**Calculated mean nearest-neighbour distance and maximum atomic spin moment of crystals that contain fluorine**

Each of the 7 crystals that contain fluorine in the table has its mean nearest-neighbour distance and maximum atomic spin moment from a calculation with PBE+U, run in GPAW 26.7.0.

```
crystal       structure  mean nearest-neighbour distance (Å)  max. spin moment of an atom (μB)
MnClF      half-Heusler                                 2.55                             4.567
CuClF      half-Heusler                                 2.44                             0.465
Cs2NaCrF6         Fm-3m                                 2.25                             2.827
RbKVF6            F-43m                                 2.13                             1.111
CdCoF4             Cmmm                                 2.10                             2.717
KNaVF6            F-43m                                 2.05                             1.118
ZrVF6             Fm-3m                                 2.03                             2.654
```

The largest mean nearest-neighbour distance belongs to MnClF (2.55 Å), the smallest mean nearest-neighbour distance to ZrVF6 (2.03 Å). In this table, the maximum atomic spin moment and the mean nearest-neighbour distance show no clear relation.